**Band gap and layer spacing for a set of sheets that contain chlorine**

The table lists the band gap and layer spacing of 16 sheets that contain chlorine, calculated with PBE+D3(BJ) in GPAW 26.7.0.

```
crystal                         form  band gap (eV)  layer spacing (Å)
YCl             parallel, Cl over Cl          0.000             9.8703
YInCl2       turned 180°, Cl over Cl          0.000             9.5536
ZrCl            parallel, Cl over Cl          0.000             9.3129
AgBiAsCl                    4 layers          0.000             7.1906
CdHgPCl                     3 layers          0.000             7.0320
Li2Mo6P3Cl3                 2 layers          0.000             7.0121
MgZnAsCl                    2 layers          0.000             6.7172
Sb2I3Cl3                    2 layers          1.761             6.4738
NiICl                       3 layers          0.000             6.0689
Fe2AsCl                     3 layers          0.000             6.0034
ZrPCl                       2 layers          1.371             5.9697
MgCl2                       3 layers          5.812             5.8708
CuCl                        4 layers          2.247             5.7395
CuBrCl                      2 layers          0.000             5.7118
CaCl2           parallel, Cl over Ca          5.505             5.6966
TiPbCl6                     2 layers          1.962             5.5064
```

The largest layer spacing in the table is that of YCl, 9.8703 Å, and the smallest is that of TiPbCl6, 5.5064 Å. Crystals with a larger layer spacing mostly have a smaller band gap.

The trend is broken by Sb2I3Cl3 and CuBrCl. With 6.4738 Å, Sb2I3Cl3 has a larger layer spacing than CuBrCl with 5.7118 Å, but the band gap of Sb2I3Cl3 (1.761 eV) is larger than that of CuBrCl (0.000 eV). Although CuBrCl and CaCl2 are close in layer spacing, at 5.7118 Å and 5.6966 Å, their band gap values of 0.000 eV and 5.505 eV are clearly different.